The table below lists the mean nearest-neighbour distances of 8 crystals of space group P3m1, as calculated with SevenNet-l3i5 in SevenNet. The mean atomic mass is included for reference. It is derived from the formula, not from the calculations.

| crystal | mean atomic mass (u) | mean nearest-neighbour distance (Å) |
|---|---|---|
| NaAlS2 | 28.52 | 2.321 |
| In2AsN | 79.64 | 2.328 |
| TiCrAlC | 34.71 | 2.199 |
| YAlBN3 | 28.12 | 1.802 |
| Cu2BrCl | 60.61 | 2.362 |
| In3Ni2Cu3Pd4 | 89.85 | 2.606 |
| Si3Ge | 39.22 | 2.386 |
| LuYSc2O6 | 44.98 | 2.175 |

In3Ni2Cu3Pd4 shows the largest mean nearest-neighbour distance in the table (2.606 Å), while the smallest belongs to YAlBN3 (1.802 Å). A tendency can be seen in the table: a larger mean nearest-neighbour distance mostly comes with a higher mean atomic mass. NaAlS2 and LuYSc2O6 form an exception: with mean nearest-neighbour distance values of 2.321 Å and 2.175 Å, the mean atomic mass of NaAlS2 (28.52 u) is lower than that of LuYSc2O6 (44.98 u). Comparing Si3Ge with In2AsN yields one more exception: the mean nearest-neighbour distance is larger for Si3Ge (2.386 Å) than for In2AsN (2.328 Å), but the mean atomic mass of Si3Ge (39.22 u) is lower than that of In2AsN (79.64 u). With mean nearest-neighbour distance values of 2.321 Å and 2.328 Å, NaAlS2 and In2AsN are close in this respect. Their mean atomic masses, 28.52 u and 79.64 u, are not.